Point defects in crystals that contain germanium: distance to the site's neighbours and density of states near the Fermi level

Here you find calculated distance to the site's neighbours and density of states near the Fermi level for 10 point defects in crystals that contain germanium. The method is r2SCAN, and the program is the unnamed code.

| crystal | crystal structure | defect | mean distance to neighbours (Å) | DOS within 0.4 eV of the Fermi level (states/eV per atom) |
|---|---|---|---|---|
| Si3Ge3Sn2C2 | R3m | Al-doped, cell of 30 atoms | 1.9680 | 0.12 |
| Si3Ge2SnC2 | P3m1 | B-doped, cell of 32 atoms | 1.9830 | 0.08 |
| SiGeSn | P3m1 | 12.5% B | 2.2026 | 0.13 |
| Si2GeC | P6_3mc | As-doped, cell of 32 atoms | 2.4262 | 0.14 |
| Si3Ge6Sn | R3m | Ga-doped, cell of 30 atoms | 2.4402 | 0.10 |
| CaAu2Ge2 | I4/mmm | Al-doped, cell of 25 atoms | 2.5144 | 0.32 |
| Ta2W3Si8Ge2 | Fmm2 | 16.7% Ga | 2.6716 | 0.24 |
| WSiGe | C2/m | As-doped, cell of 36 atoms | 2.7003 | 0.17 |
| Hf2Ge | I4/mcm | In-doped, cell of 24 atoms | 2.8572 | 0.45 |
| LaPd2Ge2 | I4/mmm | Zr-doped, cell of 25 atoms | 3.2765 | 0.50 |

Zr-doped LaPd2Ge2 has the largest distance to the site's neighbours in the table, with 3.2765 Å. Al-doped Si3Ge3Sn2C2 has the smallest distance to the site's neighbours, with 1.9680 Å. Compare the distance to the site's neighbours and density of states near the Fermi level columns. Mostly, where the distance to the site's neighbours is larger, the density of states near the Fermi level is higher too. Compare Ga-doped Si3Ge6Sn (distance to the site's neighbours 2.4402 Å, density of states near the Fermi level 0.10 states/eV per atom) with SiGeSn with 12.5% B (distance to the site's neighbours 2.2026 Å, density of states near the Fermi level 0.13 states/eV per atom). Ga-doped Si3Ge6Sn has the larger distance to the site's neighbours, yet the lower density of states near the Fermi level.